The table below lists the maximum zone-centre phonon frequency without LO shift, shear modulus and elastic constant C11 of 16 crystals of space group R-3m, all calculated with MACE-MPA-0 in MACE 0.3.16.

| crystal | max. phonon at Γ, no LO shift (cm⁻¹) | shear modulus (GPa) | C11 (GPa) |
|---|---|---|---|
| Hf4NbN5 | 466.85 | 123.12 | 434.5 |
| LaZrN2 | 491.27 | 113.84 | 327.7 |
| Ta6Co7 | 283.34 | 77.12 | 324.0 |
| Nb2Co3Ag | 315.14 | 53.99 | 321.0 |
| GaInN2 | 536.74 | 91.59 | 315.8 |
| Fe2Ni2Pt | 268.03 | 67.10 | 301.4 |
| Zr5Al2C3 | 588.90 | 98.99 | 283.1 |
| Co2Ni3Si10 | 354.67 | 60.20 | 272.0 |
| Zr2Co3Ni | 293.50 | 57.55 | 260.4 |
| Mg5Cd2O7 | 560.66 | 79.26 | 255.4 |
| HfTaSi2 | 342.35 | 67.64 | 206.1 |
| Zr2V3Mn | 199.88 | 40.72 | 194.7 |
| CoAg3 | 180.78 | 31.78 | 170.1 |
| Ta3Fe3S8 | 344.86 | 16.09 | 108.1 |
| CdPbTe2 | 104.38 | 16.04 | 62.2 |
| Na5AuSb2 | 179.64 | 7.86 | 40.9 |

The highest maximum zone-centre phonon frequency without LO shift in the table belongs to Zr5Al2C3 (588.90 cm⁻¹). The lowest belongs to CdPbTe2 (104.38 cm⁻¹). Comparing the columns, crystals with a higher shear modulus mostly have a higher maximum zone-centre phonon frequency without LO shift as well. An exception appears with Fe2Ni2Pt and Ta3Fe3S8. Although Fe2Ni2Pt has the higher shear modulus (67.10 GPa against 16.09 GPa), its maximum zone-centre phonon frequency without LO shift of 268.03 cm⁻¹ is lower than the 344.86 cm⁻¹ of Ta3Fe3S8. Look at Ta3Fe3S8 next to CdPbTe2: a shear modulus of 16.09 GPa against 16.04 GPa is hardly a difference, but a maximum zone-centre phonon frequency without LO shift of 344.86 cm⁻¹ against 104.38 cm⁻¹ clearly is. Splitting the table helps here. The 3 crystals that contain nitrogen average 498.29 cm⁻¹ in maximum zone-centre phonon frequency without LO shift, while the rest average 308.93 cm⁻¹.